Listed below are 8 crystals of space group Cm that contain phosphorus with their lattice parameter b, lattice parameter c, volume per atom and band gap. All values were calculated with r2SCAN+D3(BJ) in GPAW.

| crystal | b (Å) | c (Å) | volume per atom (Å³) | band gap (eV) |
|---|---|---|---|---|
| B2PN | 2.754 | 4.9525 | 9.603 | 0.000 |
| AlB3P4 | 3.336 | 5.9038 | 13.597 | 0.692 |
| AlGa3P4 | 3.860 | 6.6823 | 20.313 | 1.908 |
| AlGa3As2P2 | 3.929 | 6.8022 | 21.427 | 1.639 |
| Ga4As3P | 3.951 | 6.8351 | 21.979 | 1.238 |
| Al4As3P | 3.967 | 6.8662 | 22.044 | 1.767 |
| Al4SbAs2P | 4.051 | 7.0149 | 23.489 | 1.205 |
| AlIn3P4 | 4.076 | 7.0656 | 23.976 | 1.636 |

The volume per atom ranges from 9.603 Å³ for B2PN to 23.976 Å³ for AlIn3P4. If the table is sorted by lattice parameter b, the volume per atom is found to be sorted in the same order as well, with no crystal out of place. A mean volume per atom of 22.235 Å³ is found for the 4 crystals that contain arsenic, compared with 16.872 Å³ for the rest.